The table below lists minimum optical phonon frequency, linear thermal expansion coefficient at 300 K and maximum zone-centre phonon frequency without LO shift for 19 crystals that contain arsenic, calculated with PET-OMAD-S in UPET 0.3.1.

```
crystal,structure,min. optical phonon at Γ (cm⁻¹),linear thermal expansion at 300 K (×10⁻⁶/K),"max. phonon at Γ, no LO shift (cm⁻¹)"
AlAs,P4_2/mnm,31,3.3,369.9
In3SbAsP,Cm,45,4.8,302.6
Al3BAs4,R3m,54,4.4,618.6
Al2GaSb2As,I-4m2,56,4.9,341.1
In2AsP,I-42d,57,3.8,317.9
Al2InAs2N,I-4m2,57,5.4,438.3
AlGa2SbAs2,I-4m2,60,5.9,349.7
BaZnAsF,P4/nmm,68,18.4,263.1
Si2As2O,Cmc2_1,73,2.9,844.9
GaAl3As4,P-43m,77,4.5,361.8
CaZnAsF,P4/nmm,80,15.7,302.4
Ga3AsN2,I-4m2,98,5.6,552.5
Al2AsP,I-42d,99,3.1,419.4
IrAsSe,P2_13,112,6.7,268.0
OsAs2,Pnnm,116,7.6,312.7
MoAs,I4_1md,119,6.7,283.7
RuAs2,Pnnm,122,8.2,298.0
RuAsS,P2_1/c,134,6.3,448.8
ZrCoAs,half-Heusler,212,6.7,250.6
```

In most pairs of crystals, the one with the higher maximum zone-centre phonon frequency without LO shift has the smaller linear thermal expansion coefficient at 300 K. An exception: RuAsS has a maximum zone-centre phonon frequency without LO shift of 448.8 cm⁻¹ against 317.9 cm⁻¹ for In2AsP, so the higher value, but a linear thermal expansion coefficient at 300 K of 6.3 ×10⁻⁶/K against 3.8 ×10⁻⁶/K, which is larger. With almost equal maximum zone-centre phonon frequency without LO shift (263.1 cm⁻¹, 268.0 cm⁻¹), BaZnAsF and IrAsSe still differ in linear thermal expansion coefficient at 300 K, at 18.4 ×10⁻⁶/K and 6.7 ×10⁻⁶/K.